For this part of the work we calculated the band gap, mean nearest-neighbour distance and formation energy of 8 crystals that contain gallium, using revPBE+D3(BJ) as implemented in GPAW 26.7.0, and the results are collected in the table below. No calculation stands behind the mean atomic mass, which we obtained from the formula of each crystal.

| crystal | band gap (eV) | mean atomic mass (u) | mean nearest-neighbour distance (Å) | formation energy (eV/atom) |
|---|---|---|---|---|
| Ga2TeSe (R3m) | 0.336 | 86.50 | 2.510 | -0.4016 |
| GaInSe2 (R3m) | 0.422 | 85.62 | 2.564 | -0.4932 |
| Ga2SbN (P3m1) | 0.000 | 68.80 | 2.170 | 0.2018 |
| Ga2SeS (P-6m2) | 1.032 | 62.62 | 2.412 | -0.6517 |
| Ga2AsP (Pmn2_1) | 1.010 | 61.34 | 2.388 | -0.3005 |
| Ga2AsN (P3m1) | 0.000 | 57.09 | 2.116 | -0.0364 |
| Ga4SeS3 (P3m1) | 1.355 | 56.76 | 2.384 | -0.7045 |
| Ga2PN (P3m1) | 0.000 | 46.11 | 2.090 | -0.1604 |

There is a general tendency for the formation energy to be lower where the band gap is larger, even if not every crystal follows it. This tendency does not hold everywhere. Ga2AsP has a larger band gap than Ga2TeSe (1.010 eV against 0.336 eV), yet its formation energy of -0.3005 eV/atom is higher than the -0.4016 eV/atom of Ga2TeSe.

It is worth recalling that revPBE+D3(BJ) tends to give band gaps below the measured values.